# Mean nearest-neighbour distance and work function of films with (110) faces

Each row is one of 12 films with (110) faces. The columns give mean nearest-neighbour distance and work function. Every value was calculated with PBE, using VASP.

| crystal | crystal structure | film | mean nearest-neighbour distance (Å) | work function (eV) |
|---|---|---|---|---|
| Pd2BC2(110) | I4/mmm | 4.1 Å | 1.702 | 4.86 |
| Zn2CuO3(110) | – | 10 Å, Cu at the surface | 1.934 | 5.76 |
| Ni2SiGe(110) | Pmm2 | 11.4 Å | 2.354 | 4.65 |
| CuSe2(110) | Pa-3 | 8.7 Å | 2.412 | 5.20 |
| TaCo2Ag(110) | Heusler | 4.3 Å | 2.463 | 4.63 |
| AlFe(110) | – | 8 Å, Al at the surface | 2.507 | 4.58 |
| WSi2(110) | I4/mmm | 11.4 Å | 2.550 | 4.29 |
| FeNiPt2(110) | P4/mmm | 3.8 Å | 2.552 | 5.15 |
| Al2Ru(110) | I4/mmm | 13.4 Å | 2.570 | 4.39 |
| Fe2PdPt(110) | P4/mmm | 7.7 Å | 2.619 | 4.72 |
| TaWMo(110) | Fmm2 | 6.6 Å | 2.644 | 3.99 |
| ScCu(110) | CsCl type | 9.2 Å | 2.688 | 3.51 |

Sorting by mean nearest-neighbour distance roughly reverses the order by work function. The crystals with a larger mean nearest-neighbour distance mostly show a smaller work function. FeNiPt2(110) goes against this trend. Its mean nearest-neighbour distance is larger than that of Ni2SiGe(110), 2.552 Å against 2.354 Å. Yet its work function is larger, 5.15 eV against 4.65 eV. No crystal here exceeds ScCu(110) in mean nearest-neighbour distance, at 2.688 Å. None falls below Pd2BC2(110), at 1.702 Å.